The table below lists the minimum direct gap, volume per atom and effective electron mass of 15 crystals that contain magnesium, all calculated with r2SCAN in VASP 6.6.1.

| crystal | minimum direct gap (eV) | volume per atom (Å³) | electron mass (mₑ) |
|---|---|---|---|
| MgZnCd2S4 (R3m) | 2.07 | 23.2 | 0.20 |
| SrMgO2 (P4/mmm) | 2.62 | 14.0 | 0.30 |
| Mg2TiO4 (I-42d) | 4.92 | 12.6 | 3.49 |
| MgSiO3 (Cm) | 2.11 | 10.1 | 0.45 |
| Y2MgTe4 (P-6m2) | 1.36 | 40.4 | 0.97 |
| Mg2BeCd2HgS6 (Pm) | 2.08 | 22.5 | 0.23 |
| MgZn3Cl8 (Immm) | 3.71 | 21.2 | 0.39 |
| KYMgH6 (P3m1) | 2.78 | 10.7 | 0.62 |
| Mg4TiSnO8 (F-43m) | 3.72 | 10.9 | 0.38 |
| Mg2As2O7 (C2/m) | 4.17 | 11.8 | 0.42 |
| Mg2SiO4 (Pnma) | 5.67 | 10.3 | 0.42 |
| Mg2Zn3HgS6 (P3m1) | 1.48 | 21.6 | 0.23 |
| Mg3ZnSe4 (P4/mmm) | 1.28 | 20.0 | 0.27 |
| Ba2MgWO6 (Fm-3m) | 3.33 | 13.4 | 1.14 |
| MgBe3O4 (I-42m) | 6.68 | 8.0 | 0.48 |

Y2MgTe4 stands out with the largest volume per atom in the table (40.4 Å³), while the smallest volume per atom belongs to MgBe3O4 (8.0 Å³). As a rule, though not without exceptions, the crystals whose volume per atom is larger have a smaller minimum direct gap. Mg2TiO4 and MgSiO3 are an example that does not fit. Although the volume per atom of Mg2TiO4 is larger (12.6 Å³, versus 10.1 Å³ for MgSiO3), its minimum direct gap is larger (4.92 eV, versus 2.11 eV).